Calculated mean nearest-neighbour distance and density for crystals of space group P3m1 that contain tin

The table lists the mean nearest-neighbour distance and density of 18 crystals of space group P3m1 that contain tin, calculated with SevenNet-0 in SevenNet 0.13.0. No calculation is involved in the mean atomic mass, which follows from the composition given by the formula.

```
crystal      mean atomic mass (u)  mean nearest-neighbour distance (Å)  density (g/cm³)
RbTlSnF6                       58                                2.229             5.27
Co7Ag2Sn2Bi                    90                                2.559            10.20
MgCdSn2O4                      55                                2.162             5.31
SiSn3                          96                                2.697             5.01
Mg4GeSnO8                      30                                1.926             4.12
CuAg2Sn                        99                                2.780             8.83
GeSnPb4C2                     131                                2.521             8.35
BaSnCO                         71                                2.250             5.80
Si5Sn                          43                                2.387             3.21
GeSn6C5                        70                                2.251             6.47
CsTlSnF6                       63                                2.226             5.03
CuAgSn2                       102                                2.801             7.87
Ni4Cu5Sn3                      76                                2.563             9.20
Si4GeSn2C5                     40                                1.998             4.79
Ge11Sn                         76                                2.510             5.11
KTlSnF6                        53                                2.205             5.03
ZnSnO2                         54                                2.078             5.55
ZrHfSnO6                       54                                2.205             7.90
```

As a rule, a higher mean atomic mass goes with a larger mean nearest-neighbour distance, though not in every case. The tendency does not hold for MgCdSn2O4 and Si5Sn. The mean atomic mass of MgCdSn2O4, 55 u, is higher than that of Si5Sn, 43 u, but its mean nearest-neighbour distance, 2.162 Å, is smaller than the 2.387 Å of Si5Sn.